## Effective hole mass, band gap and density of crystals of four elements

I calculated the effective hole mass, band gap and density of 15 crystals of four elements with PBEsol in VASP, and the table below lists the results. As a rule, band gaps from PBEsol fall short of the measured ones.

| crystal | hole mass (mₑ) | band gap (eV) | density (g/cm³) |
|---|---|---|---|
| NaLi2CuS2 (P-6m2) | 0.569 | 0.5 | 3.01 |
| SrY2B2O7 (R32) | 3.687 | 3.9 | 3.06 |
| Al2GaP2N (Imm2) | 0.316 | 0.8 | 3.31 |
| Be3CdSe2S2 (R3m) | 0.474 | 1.0 | 4.20 |
| K4Zn3CdO6 (P1) | 0.674 | 1.1 | 4.26 |
| Li2AlGaTe4 (I-4) | 0.378 | 1.7 | 4.38 |
| Sc3AlCd2O8 (R-3m) | 0.866 | 2.5 | 4.96 |
| CdSi2SnO7 (C2) | 1.786 | 2.7 | 5.01 |
| AlGaCu2Se4 (I-4) | 0.197 | 0.5 | 5.23 |
| Ba4GeTe4Se (R3m) | 0.459 | 0.7 | 5.36 |
| LaScAl2O6 (Fm-3m) | 0.694 | 1.8 | 5.48 |
| ZnCd3Te3Se (Amm2) | 0.149 | 0.6 | 5.78 |
| La8Se3N4O3 (Pm) | 1.201 | 0.9 | 6.20 |
| La4LuSc3O12 (P-1) | 1.097 | 3.8 | 6.53 |
| Hf2TlSbO6 (Amm2) | 0.699 | 2.6 | 9.27 |

Where the effective hole mass is larger, the band gap tends to be larger too, with some exceptions. Compare La8Se3N4O3 with LaScAl2O6: the first has the larger effective hole mass (1.201 mₑ against 0.694 mₑ) and still the smaller band gap (0.9 eV against 1.8 eV).

NaLi2CuS2 and Al2GaP2N likewise break the pattern. Of the two, NaLi2CuS2 has the larger effective hole mass, 0.569 mₑ against 0.316 mₑ for Al2GaP2N. Even so, the band gap I obtained for NaLi2CuS2, 0.5 eV, is smaller than the 0.8 eV of Al2GaP2N. For the 8 entries that contain oxygen, the mean band gap comes to 2.4 eV, compared with 0.8 eV for all others.